Calculated mean nearest-neighbour distances of crystals of space group Fm-3m

Using PBE in ABINIT, we calculated the mean nearest-neighbour distances of 18 crystals of space group Fm-3m, and the results are collected in the table below. Mean atomic masses come straight from the formulae rather than from the calculations.

| crystal | mean atomic mass (u) | mean nearest-neighbour distance (Å) |
|---|---|---|
| TlPb3 | 206.5 | 3.4627 |
| InPb3 | 184.1 | 3.4303 |
| GaPb3 | 172.8 | 3.3717 |
| Cs2SnI6 | 127.3 | 3.2111 |
| YAg3 | 103.1 | 3.0015 |
| Nb3In | 98.4 | 2.9103 |
| LiScAg2Cl6 | 48.0 | 2.6668 |
| YF3 | 36.5 | 2.4190 |
| Cs2KInF6 | 53.4 | 2.4101 |
| Cs2ScInF6 | 54.0 | 2.3753 |
| BaCaHf2O6 | 63.0 | 2.2480 |
| Na2ScCuF6 | 26.8 | 2.2206 |
| ScPb2SbO6 | 67.7 | 2.1871 |
| ZrTiPb2O6 | 64.9 | 2.1681 |
| BaCaTi2O6 | 36.9 | 2.1405 |
| Pb2SbPO6 | 66.3 | 2.0246 |
| CaV2O6 | 26.4 | 1.9510 |
| NaPF6 | 21.0 | 1.7206 |

TlPb3 has the largest mean nearest-neighbour distance in the table, 3.4627 Å, and NaPF6 the smallest mean nearest-neighbour distance, 1.7206 Å. The mean atomic mass and the mean nearest-neighbour distance move together for most of these crystals, a higher mean atomic mass generally coming with a larger mean nearest-neighbour distance. One pair that breaks the pattern is Pb2SbPO6 and YF3. Although Pb2SbPO6 has a higher mean atomic mass (66.3 u, compared with 36.5 u for YF3), its mean nearest-neighbour distance is smaller (2.0246 Å, compared with 2.4190 Å).